## Table of maximum gap near the Fermi level and maximum atomic spin moment for point defects in crystals that contain indium

Listed below are 14 point defects in crystals that contain indium with their maximum gap near the Fermi level and maximum atomic spin moment. The values were calculated in the unnamed plane-wave code at the HSEsol level. The calculations used structures previously relaxed with PBE.

\begin{tabular}{lrrrr}
\hline
crystal & crystal structure & defect & max. gap near the Fermi level (eV) & max. spin moment of an atom (μB) \\
\hline
Al3InO6 & R3 & In vacancy, cell of 39 atoms & 3.5 & 0.6 \\
GaIn3N4 & P-43m & Ga vacancy, cell of 31 atoms & 0.4 & 0.6 \\
Y2Sc3InN6 & Pm & N vacancy (site 6 of 6), cell of 35 atoms & 1.1 & 0.1 \\
YInN2 & Imm2 & Cd-doped, cell of 32 atoms & 0.5 & 0.2 \\
Sc2GaInO6 & Cm & F-doped, cell of 30 atoms & 3.0 & 0.2 \\
ScInO3 & R32 & Sc vacancy, cell of 39 atoms & 2.7 & 0.7 \\
Al3Ga2InN6 & P1 & Ga vacancy (site 2 of 2), cell of 35 atoms & 1.4 & 0.5 \\
AlGa4InN6 & Cm & C-doped, cell of 36 atoms & 1.6 & 0.3 \\
In2O3 & Pbca & Zn-doped, cell of 40 atoms & 1.4 & 0.3 \\
GaInN2 & R3m & In vacancy, cell of 27 atoms & 0.9 & 0.7 \\
In4AsPO10 & P1 & In vacancy (site 4 of 4), cell of 31 atoms & 0.8 & 0.1 \\
Al2GaInO6 & Cm & 25\% Cd & 3.3 & 0.2 \\
ScAl2InO6 & R3 & In vacancy, cell of 39 atoms & 3.3 & 0.6 \\
ScIn2N3 & Cmc2\_1 & Sc vacancy, cell of 23 atoms & 0.7 & 0.7 \\
\hline
\end{tabular}

Of the crystals in the table, the In vacancy in Al3InO6 had the largest maximum gap near the Fermi level, at 3.5 eV, and the Ga vacancy in GaIn3N4 the smallest, at 0.4 eV. Within this table, no clear connection was found between the maximum atomic spin moment of a crystal and its maximum gap near the Fermi level. Of the crystals in the table, 7 contain oxygen. Their maximum gap near the Fermi level averaged 2.6 eV, whereas the others averaged 0.9 eV.